Calculated gap between filled and empty levels and maximum atomic spin moment of point defects in crystals that contain oxygen

Calculated gap between filled and empty levels and maximum atomic spin moment are given for 11 point defects in crystals that contain oxygen, using SCAN as implemented in VASP 6.6.1. Geometry relaxation had been carried out with PBE before these calculations.

| crystal | crystal structure | defect | gap between filled and empty levels (eV) | max. spin moment of an atom (μB) |
|---|---|---|---|---|
| Li2CdGeO4 | C222_1 | Cd vacancy, cell of 31 atoms | 0.00 | 0.50 |
| SnSiO4 | C222_1 | Si vacancy, cell of 23 atoms | 1.60 | 0.94 |
| Na2CuAgO4 | P-1 | N-doped, cell of 24 atoms | 0.94 | 0.66 |
| Y2TaNbO8 | C2 | Nb interstitial, cell of 25 atoms | 0.52 | 0.35 |
| Mg2GeO4 | P-3m1 | P-doped, cell of 28 atoms | 0.81 | 0.32 |
| Li2Al3AgO6 | C2/m | Li-on-Al antisite (site 1 of 2), cell of 36 atoms | 0.00 | 0.32 |
| GeO2 | P4_2/mnm | Ge vacancy, −2% biaxial strain in the (001) plane, cell of 23 atoms | 0.00 | 0.53 |
| BaSr2Ti2SnO9 | P3m1 | Ti-on-Sr antisite (site 1 of 2), cell of 30 atoms | 0.15 | 0.94 |
| TiWBi2O8 | C2 | 6.25% N | 1.43 | 0.57 |
| Sr2TiO4 | Fmmm | Ti vacancy, −2% biaxial strain in the (110) plane, cell of 34 atoms | 0.00 | 0.68 |
| Sc2FeBiO6 | R3 | Fe vacancy, cell of 39 atoms | 0.00 | 4.00 |

The tabulated values show no consistent link between gap between filled and empty levels and maximum atomic spin moment.